The values of density of states near the Fermi level and work function below were calculated, not measured. They cover 9 single layers that contain selenium and were obtained with rSCAN in GPAW 26.7.0. The geometries used here were relaxed with PBEsol first.

```
crystal   DOS within 0.2 eV of the Fermi level (states/eV per atom)  work function (eV)
TiSnSe4                                                       0.173                 5.9
VWSe2S2                                                       0.575                 5.7
WSnSe4                                                        0.370                 5.3
NbWSe2S2                                                      0.561                 5.8
TiWSe2S2                                                      0.537                 5.9
Ta3SnSe8                                                      0.428                 5.0
ReMoSe4                                                       0.410                 4.5
TaWSe2S2                                                      0.513                 5.8
NbSe2                                                         0.854                 5.7
```

Knowing the work function of a crystal here says little about its density of states near the Fermi level. The highest density of states near the Fermi level belongs to NbSe2. The lowest belongs to TiSnSe4. The mean density of states near the Fermi level is 0.324 states/eV per atom among the 3 crystals that contain tin. It is 0.575 states/eV per atom among the others.